### Maximum zone-centre phonon frequency without LO shift, shear modulus, bulk modulus and formation energy of crystals of space group Cm that contain arsenic

Calculated values of the maximum zone-centre phonon frequency without LO shift, shear modulus, bulk modulus and formation energy follow for 9 crystals of space group Cm that contain arsenic. The method is PBEsol, and the program is VASP.

```
crystal      max. phonon at Γ, no LO shift (cm⁻¹)  shear modulus (GPa)  bulk modulus (GPa)  formation energy (eV/atom)
Ga3InSbAs3                                    259                33.11                59.5                       -0.20
Al2GaIn2As5                                   350                34.15                64.5                       -0.30
Al3SbAsP                                      413                36.97                69.2                       -0.34
Al5SbAs3P                                     417                37.90                70.2                       -0.38
AlGa2AsP2                                     430                47.42                80.3                       -0.42
Al3Ga2As2P3                                   432                45.32                80.0                       -0.45
Al2GaAsP2                                     437                45.46                81.0                       -0.47
TaNbAs4                                       290               100.72               142.9                       -0.56
TaNb3As2P2                                    400               105.35               192.7                       -0.90
```

- The highest formation energy belongs to Ga3InSbAs3 (-0.20 eV/atom), the lowest formation energy to TaNb3As2P2 (-0.90 eV/atom).
- A higher bulk modulus generally goes with a lower formation energy.
- An exception: AlGa2AsP2, with a higher bulk modulus than Al3Ga2As2P3 (80.3 GPa against 80.0 GPa), has a formation energy of -0.42 eV/atom, which is higher than the -0.45 eV/atom of Al3Ga2As2P3.
- Of the crystals in the table, 3 contain antimony. Their mean formation energy is -0.31 eV/atom, against -0.52 eV/atom for the remaining ones.